### Crystals of space group P3_121 that contain oxygen: lattice parameter c and density

Calculations with LDA, performed in GPAW, yield the lattice parameter c and density of the 6 crystals of space group P3_121 that contain oxygen listed below.

```
crystal	c (Å)	density (g/cm³)
Ga2O3	8.6001	4.76
Al2O3	8.2087	2.85
TiO2	6.2287	2.30
SnO2	6.0722	5.65
GeO2	5.6415	4.49
SiO2	5.3752	2.72
```

With respect to the lattice parameter c, the extremes are Ga2O3 at 8.6001 Å and SiO2 at 5.3752 Å. A relation between the density and the lattice parameter c is not apparent from these data. In the series SiO2 5.3752 Å, GeO2 5.6415 Å, SnO2 6.0722 Å, a single element is replaced by the next one down its group, and the lattice parameter c rises at each step.